Work function and density of states near the Fermi level of films with (10-11) faces from calculation

The following table gives work function and density of states near the Fermi level for 10 films with (10-11) faces. The values were obtained with r2SCAN, as implemented in VASP. Structural relaxation was done separately, with PBEsol, before these calculations.

| crystal | crystal structure | film | work function (eV) | DOS within 0.2 eV of the Fermi level (states/eV per atom) |
|---|---|---|---|---|
| PdIr(10-11) | R-3m | 9.4 Å | 5.1 | 1.221 |
| GeSb2Te4(10-11) | R-3m | 3.7 Å | 5.0 | 0.505 |
| Ta2NbC3(10-11) | P-62m | 7.5 Å | 4.8 | 0.310 |
| Fe3Ni2(10-11) | R-3m | 9.9 Å | 4.4 | 1.004 |
| AlCu4(10-11) | R-3m | 9.0 Å | 4.3 | 0.330 |
| SrAl2Si2(10-11) | P-3m1 | 9.7 Å | 3.5 | 0.036 |
| Li3In2(10-11) | R-3m | 11.7 Å | 3.4 | 0.291 |
| Y(10-11) | hcp | 5.4 Å | 3.2 | 2.039 |
| Ti3O2(10-11) | R-3c | 6.3 Å | 2.9 | 0.678 |
| Ca2P(10-11) | R-3m | 14.2 Å | 2.5 | 0.458 |

Within this set, knowing the work function of a crystal says little about its density of states near the Fermi level.